Here we give the change in volume per atom, density of states near the Fermi level and distance to the site's neighbours for 10 point defects in crystals that contain tantalum. These are calculated values, obtained with PBEsol in VASP.

| crystal | crystal structure | defect | change in volume (%) | DOS within 0.4 eV of the Fermi level (states/eV per atom) | mean distance to neighbours (Å) |
|---|---|---|---|---|---|
| Ta | bcc | 3.12% Zr | 0.58 | 1.288 | 2.8906 |
| TaNbCr4 | F-43m | Zr-doped, cell of 24 atoms | 1.04 | 1.034 | 2.9038 |
| TaC | I4/mmm | N-doped, −1.6% biaxial strain in the (001) plane, cell of 32 atoms | −0.07 | 0.291 | 2.2666 |
| TaWMoN3 | R3 | Mn-doped, cell of 24 atoms | −0.68 | 0.391 | 2.2216 |
| TaN | WC type | 12.5% O | 0.30 | 0.174 | 2.2411 |
| TaNbRu2 | P4/mmm | Zr-doped, cell of 32 atoms | 0.36 | 0.862 | 2.7177 |
| TiTaAl2Ru2 | Pmm2 | 25% Co | −1.80 | 0.590 | 2.5666 |
| TaNbN2 | P-3m1 | 16.7% O | 0.19 | 0.336 | 2.2920 |
| TaWMo2 | Heusler | Ag-doped, cell of 32 atoms | 0.29 | 0.548 | 2.7873 |
| TaCo2Mo | Cmmm | 12.5% Pd | 2.24 | 0.929 | 2.6977 |

Of all the crystals in the table, Ta with 3.12% Zr has the highest density of states near the Fermi level (1.288 states/eV per atom) and TaN with 12.5% O has the lowest density of states near the Fermi level (0.174 states/eV per atom). On the whole, the larger the distance to the site's neighbours, the higher the density of states near the Fermi level. N-doped TaC goes against the trend when set beside Mn-doped TaWMoN3. Its distance to the site's neighbours is larger, 2.2666 Å against 2.2216 Å, while its density of states near the Fermi level is lower, 0.291 states/eV per atom against 0.391 states/eV per atom. Ag-doped TaWMo2 and TaCo2Mo with 12.5% Pd also go against the tendency: Ag-doped TaWMo2 has the larger distance to the site's neighbours (2.7873 Å against 2.6977 Å), yet its density of states near the Fermi level is lower than that of TaCo2Mo with 12.5% Pd (0.548 states/eV per atom against 0.929 states/eV per atom). The 3 crystals that contain nitrogen have a mean density of states near the Fermi level of 0.300 states/eV per atom, compared with 0.792 states/eV per atom for the rest.